## Point defects in crystals that contain lead and their calculated defect formation energy, maximum shift of a host atom and outward shift of the neighbours

In a series of unnamed-code calculations with PBE, the defect formation energy, maximum shift of a host atom and outward shift of the neighbours were determined for 8 point defects in crystals that contain lead, and the table summarizes the outcome.

```
crystal     crystal structure                                               defect  defect formation energy (eV)  max. shift of a host atom (Å)  mean outward shift of neighbours (Å)
ZrTiPb2O6                I4mm           O vacancy (next to 1 Zr), cell of 29 atoms                           5.1                           0.07                                 0.024
ZrTi2Pb3O9               Cmm2           O vacancy (next to 1 Ti), cell of 29 atoms                           5.0                           0.36                                 0.127
HfTiPb2O6                I4mm           O vacancy (next to 1 Hf), cell of 29 atoms                           4.9                           0.48                                 0.245
CdPb5Te6                 C2/m           Pb vacancy (site 1 of 3), cell of 23 atoms                           1.9                           0.24                                -0.025
Ba2TiPbO6                P4mm            O vacancy (6-fold site), cell of 39 atoms                           1.8                           0.36                                -0.123
Ag5SnPbO6                P312                          O vacancy, cell of 25 atoms                           1.6                           0.45                                -0.069
PbS                 rock salt                          S vacancy, cell of 31 atoms                           0.9                           0.05                                -0.054
SiGe2Pb3C6               P31m  C vacancy (next to 1 Ge and 3 Pb), cell of 35 atoms                          -1.3                           0.16                                -0.122
```

The outward shift of the neighbours and the defect formation energy broadly rise together: crystals whose outward shift of the neighbours is larger usually also have a higher defect formation energy. An exception to the trend appears when the O vacancy in HfTiPb2O6 is compared with the O vacancy in ZrTiPb2O6. The outward shift of the neighbours of the O vacancy in HfTiPb2O6, 0.245 Å, is larger than that of the O vacancy in ZrTiPb2O6, 0.024 Å, and still its defect formation energy is lower, 4.9 eV against 5.1 eV. A second departure from this tendency appears for the S vacancy in PbS and the O vacancy in Ba2TiPbO6: although the S vacancy in PbS has the larger outward shift of the neighbours (-0.054 Å against -0.123 Å), its defect formation energy of 0.9 eV is lower than the 1.8 eV found for the O vacancy in Ba2TiPbO6. The outward shift of the neighbours of the O vacancy in HfTiPb2O6, 0.245 Å, is the largest in the set, whereas that of the O vacancy in Ba2TiPbO6, -0.123 Å, is the smallest.